For 11 crystals of three elements, the table gives the formation energy, mean nearest-neighbour distance, bulk modulus and minimum optical phonon frequency as calculated with SevenNet-l3i5+D3(BJ). The calculations were run in SevenNet.

```
crystal    structure  formation energy (eV/atom)  mean nearest-neighbour distance (Å)  bulk modulus (GPa)  min. optical phonon at Γ (cm⁻¹)
Sc5GaN6         P2/m                       −1.78                               2.2060              210.24                            85.10
Sc4InN5         R-3m                       −1.66                               2.2511              198.91                            98.65
ScInN2        P4/mmm                       −0.94                               2.2844              188.78                           149.99
Al3InO6           Cm                       −2.66                               1.8267              164.44                           119.19
La5ScO9           R3                       −3.50                               2.2693               87.60                            78.86
Al3In2As5         C2                       −0.33                               2.4970               62.03                            66.38
Zn4CdTe5         R3m                       −0.39                               2.6597               48.02                            22.66
LiAsO3          R-3c                       −1.38                               1.7587               44.19                           −95.72
PtSnS4          P2/m                       −0.49                               2.4411               42.96                            81.12
Al2Cd2Se5      P-3m1                       −0.65                               2.5015               39.70                            34.70
HfSn4Se10      P-3m1                       −0.57                               2.7152               32.17                            12.96
```

The bulk modulus mostly follows the minimum optical phonon frequency, so that a higher minimum optical phonon frequency tends to come with a higher bulk modulus. This does not hold for ScInN2 and Sc5GaN6. Although ScInN2 has the higher minimum optical phonon frequency of the two (149.99 cm⁻¹ against 85.10 cm⁻¹), its bulk modulus is lower, at 188.78 GPa against 210.24 GPa. Of the crystals in the table, Sc5GaN6 has the highest bulk modulus, at 210.24 GPa, and HfSn4Se10 has the lowest, at 32.17 GPa. Among the crystals, 3 contain nitrogen. Their mean bulk modulus is 199.31 GPa, compared with 65.14 GPa for the remaining ones. A frequency below zero in the phonon table is the usual way of writing an imaginary frequency, and it signals that the structure is not stable in this form.